### Maximum atomic spin moments for a set of crystals that contain oxygen

The table below lists the maximum atomic spin moments of 11 crystals that contain oxygen, which we calculate with r2SCAN in VASP. The calculations start from crystal structures relaxed with PBE+U. The formula fixes the mean atomic mass, so this column does not depend on the calculations.

| crystal | structure | max. spin moment of an atom (μB) | mean atomic mass (u) |
|---|---|---|---|
| CoBi3O6 | P1 | 2.72 | 78.19 |
| CdFeTe3O8 | C2 | 3.65 | 52.23 |
| V2CdHgO7 | Ima2 | 0.00 | 47.90 |
| LaCo3Rh4O12 | Im-3 | 1.87 | 45.97 |
| Rb2Fe3O4 | C2/c | 3.52 | 44.72 |
| VRhO3 | R3c | 1.80 | 40.37 |
| V4Cu2O11 | C2/m | 0.00 | 29.81 |
| Mg3FeCoO6 | R-3c | 4.00 | 25.79 |
| Li2VGeO4 | Pmn2_1 | 2.63 | 25.18 |
| LiVPO4 | Cmcm | 2.63 | 21.84 |
| Na6NiB4O10 | P-1 | 1.67 | 19.04 |

The 3 crystals that contain iron have a mean maximum atomic spin moment of 3.72 μB, the others a mean of 1.67 μB. Comparing the maximum atomic spin moment with the mean atomic mass, we see no consistent pattern in this table.